## Work function and density of states near the Fermi level computed for films that contain tantalum

Calculations with vdW-DF2 in SIESTA gave the work function and density of states near the Fermi level of the 8 films that contain tantalum listed here. The geometries used here came from an earlier relaxation with PBEsol.

```
crystal         crystal structure                    film  work function (eV)  DOS within 0.2 eV of the Fermi level (states/eV per atom)
TaWN2(11-20)                 P3m1                   9.1 Å                4.22                                                      0.420
TaTeS(001)                  I-4m2                   5.2 Å                4.92                                                      0.476
TaMoC2(100)                  Imm2                   5.9 Å                4.02                                                      0.524
TiTa2Si6(001)                C222                  13.1 Å                4.04                                                      0.593
TaSi2(0001)                P6_422                  10.9 Å                4.16                                                      0.726
Sc2Hf4Ta9(001)                  –  9 Å, Sc at the surface                2.84                                                      1.124
Zr2Hf4Ta9(001)                  –  9 Å, Zr at the surface                3.07                                                      1.176
TiTa2(0001)                 P-3m1                  14.1 Å                3.49                                                      1.654
```

No crystal in the table exceeded TiTa2(0001) in density of states near the Fermi level, which came to 1.654 states/eV per atom, and none fell below TaWN2(11-20), at 0.420 states/eV per atom. Crystals with a larger work function tended to have a lower density of states near the Fermi level. An exception was TaSi2(0001): its work function of 4.16 eV was larger than the 4.02 eV of TaMoC2(100), yet its density of states near the Fermi level, 0.726 states/eV per atom, was higher than that of TaMoC2(100), 0.524 states/eV per atom.